# Mean nearest-neighbour distance and band gap in a set of crystals that contain magnesium

Listed here are 8 crystals that contain magnesium together with their mean nearest-neighbour distance and band gap, each value having been calculated at the rVV10 level in VASP.

\begin{tabular}{lrr}
\hline
crystal & mean nearest-neighbour distance (Å) & band gap (eV) \\
\hline
Mg3Sb2As4 (P-43m) & 2.77 & 0.0 \\
Mg3Sb2P4 (P-43m) & 2.67 & 0.0 \\
MgAsSe3 (R-3) & 2.46 & 1.1 \\
MgS (zinc blende) & 2.46 & 3.2 \\
Mg2AsPSe6 (R3) & 2.40 & 1.3 \\
MgGe2SnO4 (Amm2) & 2.04 & 1.2 \\
MgTiO3 (I4/mcm) & 2.01 & 2.0 \\
MgH6C2 (P2\_1/c) & 1.22 & 3.4 \\
\hline
\end{tabular}

A mean band gap of 0.8 eV is found for the 3 entries that contain arsenic, against 2.0 eV for the rest of the table. A larger band gap is usually accompanied by a smaller mean nearest-neighbour distance in this table. Not every crystal fits. MgS has a larger band gap than MgGe2SnO4 (3.2 eV against 1.2 eV), but a larger mean nearest-neighbour distance (2.46 Å against 2.04 Å).